Listed here are 13 films with (010) faces with their electron affinity, ionisation energy and band gap, as calculated with HSE06@PBE in GPAW 26.7.0. Before these calculations I relaxed the crystal structures with a different method, r2SCAN.

| crystal | crystal structure | film | electron affinity (eV) | ionisation energy (eV) | band gap (eV) |
|---|---|---|---|---|---|
| HfGeO4(010) | Cmmm | 6.6 Å | 4.92 | 8.8 | 3.9 |
| Al2Ga2AsP3(010) | Cm | 5.9 Å | 4.76 | 5.9 | 1.2 |
| Al2GaAs3(010) | Imm2 | 6.1 Å | 4.60 | 5.6 | 1.0 |
| AlB3P2N2(010) | Cm | 4.6 Å | 4.55 | 5.9 | 1.3 |
| Cd2TeSe(010) | Pmn2_1 | 8.9 Å | 3.93 | 5.9 | 2.0 |
| LiInSe2(010) | Pna2_1 | 8.4 Å | 3.84 | 6.6 | 2.8 |
| Al2GaSb3(010) | Imm2 | 19.6 Å | 3.83 | 5.0 | 1.2 |
| Ga2InAs3(010) | Cmc2_1 | 3.5 Å | 3.29 | 5.6 | 2.3 |
| SrCaZn4P4(010) | C2/m | 6.0 Å | 2.99 | 4.5 | 1.5 |
| YNbO4(010) | Imm2 | 9.9 Å | 2.71 | 7.9 | 5.2 |
| CsGeBr2Cl(010) | Cm | 8.0 Å | 2.49 | 6.5 | 4.0 |
| ZrHfO4(010) | Pc | 10.5 Å | 2.49 | 8.4 | 5.9 |
| Ba3P4(010) | Fdd2 | 4.6 Å | 1.48 | 3.1 | 1.6 |

I see a general tendency for the band gap to be larger in crystals whose ionisation energy is higher. Al2Ga2AsP3(010) has a higher ionisation energy than Ba3P4(010) (5.9 eV against 3.1 eV), yet its band gap is smaller: 1.2 eV against 1.6 eV. A mean band gap of 5.0 eV for the 3 crystals that contain oxygen stands against a mean of 1.9 eV for all others.